Crystals of space group I4/mmm: band gap, effective electron mass and effective hole mass

The table below lists the calculated band gap, effective electron mass and effective hole mass of 14 crystals of space group I4/mmm. All values were obtained with r2SCAN in VASP. The geometries were not optimised in these calculations but taken from an earlier relaxation with PBE.

| crystal | band gap (eV) | electron mass (mₑ) | hole mass (mₑ) |
|---|---|---|---|
| Na5Br4Cl | 5.0 | 0.35 | 1.34 |
| Sc3In2N5 | 0.9 | 0.35 | 0.54 |
| SiPb2O4 | 1.7 | 0.34 | 0.87 |
| Mg4ZnO5 | 3.3 | 0.37 | 0.87 |
| Cu5Br4Cl | 0.6 | 0.22 | 0.83 |
| Li5Br4Cl | 5.9 | 0.38 | 1.32 |
| Pb5Te4S | 0.7 | 0.23 | 0.14 |
| CsAgO | 1.8 | 0.49 | 2.71 |
| K5Br4Cl | 5.0 | 0.41 | 1.80 |
| NaAgO | 1.6 | 0.57 | 3.50 |
| Sr3Ti2O7 | 2.3 | 0.65 | 1.42 |
| SnPb4Se5 | 0.4 | 0.14 | 0.14 |
| Mg3ZnSe2S2 | 0.6 | 0.26 | 0.43 |
| K2NaCl3 | 5.6 | 0.45 | 2.00 |

The effective hole mass increases without interruption in the series Li5Br4Cl 1.32 mₑ, Na5Br4Cl 1.34 mₑ, K5Br4Cl 1.80 mₑ, in which one element descends through its group. There is a general tendency for the effective hole mass to be larger where the effective electron mass is larger. The tendency does not hold everywhere. For Sr3Ti2O7, the effective electron mass is 0.65 mₑ, above the 0.49 mₑ of CsAgO, but the effective hole mass of Sr3Ti2O7, 1.42 mₑ, is smaller than that of CsAgO, 2.71 mₑ. Also at odds with the trend are Mg3ZnSe2S2 and Cu5Br4Cl. The effective electron mass of Mg3ZnSe2S2, 0.26 mₑ, is larger than that of Cu5Br4Cl, 0.22 mₑ, whereas the effective hole mass of Mg3ZnSe2S2, 0.43 mₑ, is smaller than the 0.83 mₑ found for Cu5Br4Cl.